Maximum shift of a host atom and maximum gap near the Fermi level in a set of cadmium vacancies

For 10 cadmium vacancies the calculated maximum shift of a host atom and maximum gap near the Fermi level are given below. The calculations used PBE and were run in VASP.

| crystal | crystal structure | defect | max. shift of a host atom (Å) | max. gap near the Fermi level (eV) |
|---|---|---|---|---|
| ZrHfCd2O6 | R3 | Cd vacancy (site 1 of 2), cell of 29 atoms | 0.30 | 2.27 |
| MgZnCdO3 | P3m1 | Cd vacancy, cell of 23 atoms | 0.11 | 1.26 |
| Mg2ZnCdTe4 | P3m1 | Cd vacancy, cell of 31 atoms | 0.21 | 1.19 |
| AlInCdO4 | Imma | Cd vacancy, cell of 27 atoms | 0.16 | 1.06 |
| ZnCdTeSe | P3m1 | Cd vacancy, cell of 35 atoms | 0.21 | 0.84 |
| Cd5Te4S | R3m | Cd vacancy (site 2 of 5), cell of 29 atoms | 0.30 | 0.84 |
| ZnCdTe2 | P3m1 | Cd vacancy, cell of 35 atoms | 0.32 | 0.73 |
| CdTe | zinc blende | Cd vacancy, cell of 31 atoms | 0.24 | 0.72 |
| Cd4Hg2TeS5 | Cm | Cd vacancy (site 1 of 4), cell of 23 atoms | 0.21 | 0.53 |
| Cd2HgTe3 | I-4m2 | Cd vacancy, cell of 29 atoms | 0.24 | 0.27 |

Sorting by maximum shift of a host atom does not bring the maximum gaps near the Fermi level into any recognisable order. The largest maximum shift of a host atom in the table belongs to the Cd vacancy in ZnCdTe2 (0.32 Å), the smallest to the Cd vacancy in MgZnCdO3 (0.11 Å). Taking the 7 crystals that contain tellurium separately, their mean maximum shift of a host atom comes to 0.25 Å, while the others average 0.19 Å.